What follows are the calculated band gap and effective hole mass of 11 crystals that contain zinc. The method was PBEsol+D3(BJ), and the program was GPAW. The crystal structures were relaxed beforehand with PBEsol. Unlike the other columns, the mean atomic mass is not a calculated value. It is read off the formula.

\begin{tabular}{lrrrr}
\hline
crystal & structure & mean atomic mass (u) & band gap (eV) & hole mass (mₑ) \\
\hline
ZnSiN2 & R-3m & 30 & 2.24 & 0.67 \\
Zn3SeS2 & I-4m2 & 57 & 1.70 & 0.32 \\
Zn4SeS3 & P-43m & 55 & 1.81 & 0.32 \\
MgZn2BeTe4 & P3m1 & 84 & 1.63 & 0.31 \\
MgZn8CdSe10 & Pm & 72 & 1.16 & 0.29 \\
Zn4CdSe5 & R3m & 77 & 0.82 & 0.28 \\
MgZn2Se3 & P3m1 & 65 & 1.44 & 0.28 \\
MgZn4Se5 & R3m & 68 & 1.37 & 0.27 \\
MgZn2Te3 & P3m1 & 90 & 1.32 & 0.24 \\
SrZn2P2 & P-3m1 & 56 & 0.72 & 0.21 \\
Zn3HgTe2Se2 & Pmm2 & 101 & 0.30 & 0.09 \\
\hline
\end{tabular}

- Of all the crystals here, ZnSiN2 has the largest effective hole mass, at 0.67 mₑ. Zn3HgTe2Se2 has the smallest, at 0.09 mₑ.
- Crystals with a larger band gap tend to have a larger effective hole mass as well.
- MgZn4Se5 and MgZn8CdSe10 break the pattern. The band gap of MgZn4Se5, 1.37 eV, is larger than the 1.16 eV of MgZn8CdSe10. Even so, its effective hole mass is smaller: 0.27 mₑ against 0.29 mₑ.

PBEsol+D3(BJ) tends to underestimate band gaps compared with measurements.